**Computed electron affinity, minimum direct gap and ionisation energy of films that contain aluminium**

Below are the electron affinity, minimum direct gap and ionisation energy of 10 films that contain aluminium, all calculated with rSCAN using GPAW. The crystal structures used here had been relaxed beforehand with PBE.

```
crystal          crystal structure                     film  electron affinity (eV)  minimum direct gap (eV)  ionisation energy (eV)
AlN(11-20)                       –  11 Å, Al at the surface                     2.6                     3.46                    6.07
AlP(10-10)                wurtzite                   13.5 Å                     3.9                     2.29                    6.00
AlGa2P3(100)                Cmc2_1                   11.6 Å                     3.9                     2.06                    5.88
AlIn2As2P(010)                  Cm                    8.4 Å                     3.9                     1.57                    5.51
AlB2SbP2(11-20)               P3m1                    3.6 Å                     4.1                     1.55                    5.57
AlSb(110)              zinc blende                   17.6 Å                     4.2                     1.55                    5.12
Al2Rh4S9(0001)                   –   8 Å, Al at the surface                     5.4                     1.43                    6.47
Al3SbAsP(11-20)               P3m1                    8.2 Å                     4.3                     1.43                    5.43
AlGa2As3(100)                 Imm2                    6.1 Å                     4.9                     1.07                    5.45
GaAlSb2(11-20)                 R3m                   11.0 Å                     4.1                     0.86                    4.96
```

In this set, AlN(11-20) has the largest minimum direct gap and GaAlSb2(11-20) the smallest minimum direct gap, with values of 3.46 eV and 0.86 eV. Crystals with a larger electron affinity mostly have a smaller minimum direct gap. An exception to this is Al2Rh4S9(0001). Its electron affinity (5.4 eV) is larger than that of GaAlSb2(11-20) (4.1 eV), yet its minimum direct gap (1.43 eV) is larger than the 0.86 eV of GaAlSb2(11-20). The mean minimum direct gap is 1.35 eV for the 4 crystals that contain antimony and 1.98 eV for all other crystals in the table.